Set out below are the volume per atom and elastic constant C13 of 8 crystals of space group R3m. Every value was calculated with UPET, using PET-OMat-S.

```
crystal	volume per atom (Å³)	C13 (GPa)
Hg5TeSe2S2	30.447	27.66
ZnInAsSe	26.894	28.31
Al4SbAsP2	23.616	36.61
CdNiS2	20.434	50.12
Ni3Ag3Sn2	16.102	71.86
TiTaSiC	13.597	134.06
Li3Ti2Ir3B	12.930	78.33
Hf2Ti2CN3	10.898	151.51
```

No crystal in the table exceeds Hg5TeSe2S2 in volume per atom (30.447 Å³), and none falls below Hf2Ti2CN3 (10.898 Å³). There is a general tendency for the elastic constant C13 to be lower in those crystals whose volume per atom is larger.

Compare TiTaSiC with Li3Ti2Ir3B: the volume per atom is larger for TiTaSiC (13.597 Å³, against 12.930 Å³), whereas the elastic constant C13 is higher (134.06 GPa, against 78.33 GPa). A mean volume per atom of 12.475 Å³ is found for the 3 crystals that contain titanium, and one of 23.499 Å³ for the remaining crystals.